## Mean nearest-neighbour distance, minimum direct gap and formation energy across crystals that contain selenium

This page collects the calculated mean nearest-neighbour distance, minimum direct gap and formation energy of 7 crystals that contain selenium, obtained with revPBE+D3(BJ) in CP2K. The mean atomic mass is not a calculated result but follows from the formula.

| crystal | structure | mean nearest-neighbour distance (Å) | mean atomic mass (u) | minimum direct gap (eV) | formation energy (eV/atom) |
|---|---|---|---|---|---|
| Mg5TeSe4 | I-4m2 | 2.59 | 56.50 | 2.167 | −1.0695 |
| K5NaSe3 | P-62m | 3.07 | 50.60 | 1.286 | −0.9686 |
| GaSe | P6_3/mmc | 2.46 | 74.35 | 0.883 | −0.5820 |
| CdSe | wurtzite | 2.64 | 95.69 | 0.749 | −0.5417 |
| Cd4Te3Se | P-43m | 2.72 | 113.93 | 0.743 | −0.3425 |
| GaInSe2 | P-6m2 | 2.55 | 85.62 | 0.541 | −0.5108 |
| Zn2HgTe2Se | I-4m2 | 2.59 | 110.92 | 0.293 | −0.3704 |

Of all entries, Cd4Te3Se has the highest formation energy (−0.3425 eV/atom) and Mg5TeSe4 the lowest formation energy (−1.0695 eV/atom). In most cases, a crystal with a higher formation energy also has a higher mean atomic mass. Not all crystals follow this. K5NaSe3 has a higher formation energy than Mg5TeSe4 (−0.9686 eV/atom against −1.0695 eV/atom) but a lower mean atomic mass (50.60 u against 56.50 u).